We look at 13 zinc-doped crystals. The table gives their substitution energy and maximum gap near the Fermi level. The values were calculated in Quantum ESPRESSO with PBEsol.

```
crystal    crystal structure                                                                 defect  substitution energy (eV)  max. gap near the Fermi level (eV)
Na2LiSbO4              P-6m2     Zn-doped, −1% biaxial strain in the (0001) plane, cell of 32 atoms                     −0.42                               0.225
Al2SbP                 P-4m2                                             Zn-doped, cell of 32 atoms                      0.73                               0.281
GaP                    I-4m2    Zn-doped, +2.4% biaxial strain in the (001) plane, cell of 32 atoms                      0.84                               1.038
AlIn3P4                  R3m                                             Zn-doped, cell of 32 atoms                      1.28                               0.971
Al3AsP2                 Imm2                                             Zn-doped, cell of 30 atoms                      1.42                               1.201
MgAlGaO4                Imma                                             Zn-doped, cell of 28 atoms                      2.46                               3.686
GaN                   Cmc2_1  Zn-doped, −1.2% biaxial strain in the (11-20) plane, cell of 32 atoms                      2.49                               1.913
ScSbTe3                    –                                      Zn-doped, sheet, cell of 20 atoms                      2.93                               0.597
KMgF3       cubic perovskite                                             Zn-doped, cell of 35 atoms                      3.73                               6.358
ScAlGaN3                I4mm      Zn-doped, −2% biaxial strain in the (001) plane, cell of 30 atoms                      3.73                               0.757
GaAl3N4                P-43m                                             Zn-doped, cell of 32 atoms                      4.38                               3.035
Al2GaN3                 P3m1                                             Zn-doped, cell of 48 atoms                      4.47                               2.962
BaLiF3      cubic perovskite                                             Zn-doped, cell of 40 atoms                      5.86                               6.369
```

Crystals with a higher substitution energy mostly have a larger maximum gap near the Fermi level as well. The trend has exceptions. One is Zn-doped ScAlGaN3. Its substitution energy is 3.73 eV, above the 2.46 eV of Zn-doped MgAlGaO4. But its maximum gap near the Fermi level, 0.757 eV, is smaller than the 3.686 eV of Zn-doped MgAlGaO4. Of all the crystals, Zn-doped BaLiF3 has the largest maximum gap near the Fermi level. It is 6.369 eV. At the other end stands Zn-doped Na2LiSbO4, with 0.225 eV. We treat neutral defects only. Atoms are exchanged with the pure elements, and the energies are given on that basis.